In the following table, 8 crystals that contain gallium are compared by their volume per atom and shear modulus. These values come from calculations with MACE-MPA-0 in MACE.

| crystal | volume per atom (Å³) | shear modulus (GPa) |
|---|---|---|
| Ta3NbGa4O16 (C2) | 11.02 | 76.7 |
| Al2GaInSb4 (Pmm2) | 31.28 | 23.0 |
| Ga6AsP5 (C2) | 21.31 | 42.4 |
| GaInO3 (R32) | 11.55 | 71.9 |
| CaGa2CdPd (P4/nmm) | 21.36 | 16.3 |
| GaInCdTe4 (P222) | 35.66 | 12.8 |
| Nb4AlGa3 (Pmmm) | 16.69 | 45.8 |
| GaIn3Sb3P (Cm) | 32.03 | 19.4 |

- As a rough trend, the shear modulus is lower for crystals whose volume per atom is larger.
- Al2GaInSb4 departs from this tendency: its volume per atom is larger than that of CaGa2CdPd (31.28 Å³ against 21.36 Å³), yet its shear modulus is higher (23.0 GPa against 16.3 GPa).
- Of the crystals in the table, Ta3NbGa4O16 has the highest shear modulus, at 76.7 GPa, and GaInCdTe4 has the lowest shear modulus, at 12.8 GPa.